# Drude plasma energy and density of crystals that contain arsenic

The values below are calculated with PBEsol in VASP and cover the Drude plasma energy and density of 8 crystals that contain arsenic.

```
crystal   structure  Drude plasma energy (eV)  density (g/cm³)
ZrHfAsC        P3m1                     3.596             9.38
SrPtAs     P6_3/mmc                     4.709             8.52
BaNi2As2     I4/mmm                     4.571             6.90
Sc2AsTe        R-3m                     3.873             5.48
Sc2AsSe        R-3m                     4.767             5.10
Sc2AsO         R-3m                     3.919             4.99
Sc2AsS         R-3m                     4.943             4.42
Al2AsP         R-3m                     5.468             3.90
```

With 5.468 eV, Al2AsP tops the table in Drude plasma energy, and ZrHfAsC comes last with 3.596 eV. The Drude plasma energy mostly decreases as the density increases: a higher density usually comes with a lower Drude plasma energy. Compared with Sc2AsTe, SrPtAs has a higher density (8.52 g/cm³ against 5.48 g/cm³) but a higher Drude plasma energy (4.709 eV against 3.873 eV), contrary to the trend. Moving one element down its group gives the series Sc2AsO 3.919 eV, Sc2AsS 4.943 eV, Sc2AsSe 4.767 eV, Sc2AsTe 3.873 eV, but the Drude plasma energy does not change in one direction.